Calculations with r2SCAN in VASP yield the maximum atomic spin moment and maximum gap near the Fermi level for 17 point defects in crystals that contain oxygen. These values make up the table. Before these calculations, the structures were relaxed with PBEsol.

```
crystal	crystal structure	defect	max. spin moment of an atom (μB)	max. gap near the Fermi level (eV)
La3NbO7	Pnma	Sr-doped, cell of 44 atoms	0.081	3.35
Mg2TiGeO6	R3	In-doped, cell of 40 atoms	0.111	3.54
LiInO2	I4_1/amd	Li-on-In antisite, +1.2% biaxial strain in the (001) plane, cell of 32 atoms	0.208	2.51
GaPO4	I-4	P vacancy, cell of 29 atoms	0.213	3.28
TiWO5	Cc	Nb-doped, cell of 28 atoms	0.265	2.20
HfTiO4	Cm	25% Nb	0.373	3.39
LuAlO3	R3c	Lu vacancy, cell of 39 atoms	0.437	5.96
Hf3TiO8	I-42m	Ta-doped, cell of 24 atoms	0.442	3.48
PbSO3	P2_1/m	Ga-doped, cell of 30 atoms	0.452	1.55
MgPbO3	R3c	25% Ag	0.470	0.74
YScTa2O8	P2	Sc-on-Ta antisite (site 2 of 2), cell of 24 atoms	0.532	4.23
Li3CrO4	Pmn2_1	Li-on-Cr antisite, cell of 32 atoms	0.641	0.71
GeSnO4	Cmmm	F interstitial, cell of 25 atoms	0.649	1.87
CaSO4	Cmcm	25% Y	0.665	6.51
MgTiO3	R-3	Ti-on-Mg antisite, cell of 40 atoms	0.730	3.44
ZrTiO4	Pmc2_1	Ti vacancy, cell of 23 atoms	0.911	1.81
ZrO2	P4_2/nmc	Ni-doped, cell of 24 atoms	2.038	2.39
```

At 2.038 μB, the maximum atomic spin moment of Ni-doped ZrO2 is the largest in the table. At the other end stands Sr-doped La3NbO7, with 0.081 μB. Sorting the crystals by maximum atomic spin moment leaves their maximum gaps near the Fermi level without a recognizable pattern.